### Selected crystals of space group Pmm2 that contain phosphorus: calculated formation energy, minimum optical phonon frequency and shear modulus

The 13 crystals of space group Pmm2 that contain phosphorus below are listed with their formation energy, minimum optical phonon frequency and shear modulus, computed by PET-OMAD-S in UPET. The mean atomic mass is not a calculated result. It follows from the chemical formula.

```
crystal     formation energy (eV/atom)  min. optical phonon at Γ (cm⁻¹)  mean atomic mass (u)  shear modulus (GPa)
Al2Ga2PN3                       -0.748                            111.4                 33.30                   74
Al3Ga3P5N                       -0.415                             65.6                 38.25                   49
B4SbAs2P                         0.010                            122.9                 43.23                  101
Al6Sb3AsP2                      -0.275                             49.8                 55.34                   32
Al2InAuP4                       -0.213                             47.1                 61.21                   15
Al4BiSbP2                       -0.209                             50.8                 62.58                   30
AlGa3Sb2P2                      -0.222                             51.7                 67.70                   34
Ga4SbAs2P                       -0.268                             56.4                 72.68                   36
Ga6Sb3AsP2                      -0.204                             41.8                 76.71                   32
Ta2NbMoP4                       -0.967                            110.8                 84.33                  111
AlIn3Sb3P                       -0.092                             37.2                 95.96                   23
In6Sb3AsP2                      -0.107                             31.7                 99.26                   22
In4Sb3P                         -0.084                             36.7                106.94                   20
```

Ta2NbMoP4 has the highest shear modulus in the table, 111 GPa. The lowest is that of Al2InAuP4, 15 GPa. The table shows a broad positive relation between minimum optical phonon frequency and shear modulus: a higher minimum optical phonon frequency usually accompanies a higher shear modulus. A deviation: Al2InAuP4 has minimum optical phonon frequency 47.1 cm⁻¹ and shear modulus 15 GPa, while AlIn3Sb3P has minimum optical phonon frequency 37.2 cm⁻¹ and shear modulus 23 GPa. Although the minimum optical phonon frequency of Al2InAuP4 is higher, its shear modulus is lower. For the 4 members that contain indium, the mean shear modulus is 20 GPa. For all other members it is 55 GPa.